With PET-OMat-S in UPET, the elastic constant C33, longitudinal speed of sound, elastic constant C12 and shear modulus were calculated for 9 crystals that contain selenium. The table collects the results.

| crystal | structure | C33 (GPa) | longitudinal speed of sound (km/s) | C12 (GPa) | shear modulus (GPa) |
|---|---|---|---|---|---|
| Zn5HgTe4Se2 | P3m1 | 87.41 | 3.50 | 33 | 20.1 |
| CdHg6Te4Se3 | R3m | 61.48 | 2.75 | 25 | 13.9 |
| AlSnAsSe | P4/mmm | 147.94 | 4.53 | 48 | 36.7 |
| ZnSnSe2 | R-3m | 85.06 | 3.57 | 48 | 16.1 |
| Cd6Te3Se2S | P3m1 | 68.19 | 3.31 | 29 | 14.1 |
| Ag2PSe | R-3m | 104.77 | 4.02 | 70 | 17.5 |
| CdPbSe2 | R-3m | 82.02 | 3.33 | 42 | 21.7 |
| Ge8Te4SeS3 | R-3m | 62.31 | 3.85 | 19 | 28.4 |
| MgSn2Se2S | P-3m1 | 82.84 | 4.22 | 35 | 25.7 |

At the top end of the longitudinal speed of sound range stands AlSnAsSe with 4.53 km/s. The bottom end is CdHg6Te4Se3 with 2.75 km/s. Sorting by shear modulus brings out a trend: the longitudinal speed of sound is mostly higher where the shear modulus is higher, even if not in every case.

Not every pair follows this. CdPbSe2 has a higher shear modulus than ZnSnSe2, 21.7 GPa against 16.1 GPa, yet its longitudinal speed of sound is lower: 3.33 km/s against 3.57 km/s. Of the entries, 3 contain cadmium. Their mean longitudinal speed of sound is 3.13 km/s, while the remaining crystals average 3.95 km/s.